## Crystals that contain selenium: minimum direct gaps

This brief covers 12 crystals that contain selenium. Their minimum direct gaps, as listed in the table, were calculated with G0W0@LDA in ABINIT. The structures used here are those obtained from an earlier relaxation with PBEsol. Mean atomic mass is included as a quantity fixed by the formula, independent of the calculations.

```
crystal    structure  mean atomic mass (u)  minimum direct gap (eV)
Mg2SeS         P-4m2                    40                     4.09
Zn2BeSeS2       P3m1                    47                     2.90
CaZrSeO2      P4/mmm                    48                     3.68
Sr3SeO2        P-3m1                    62                     3.07
BaZrSeO2      P4/mmm                    68                     2.95
Sr2SeS        P4/mmm                    72                     3.56
ZnCd2SeS2       P3m1                    72                     1.14
BeCd2Se3        P3m1                    78                     1.60
MgPbSeS         P3m1                    86                     2.44
ZnCd2Se3        P3m1                    88                     1.15
Zn3Te2Se        P3m1                    88                     1.21
Cs2HgSe      Heusler                   136                     2.80
```

In terms of minimum direct gap, Mg2SeS (4.09 eV) and ZnCd2SeS2 (1.14 eV) mark the two ends of the range. As a rule, though not without exception, the crystals with a larger minimum direct gap show a lower mean atomic mass. Cs2HgSe and ZnCd2SeS2 run against this tendency. The minimum direct gap of Cs2HgSe is larger (2.80 eV against 1.14 eV), yet its mean atomic mass is higher (136 u against 72 u). A mean minimum direct gap of 1.30 eV is found for the 3 entries that contain cadmium, as against 2.97 eV for the others.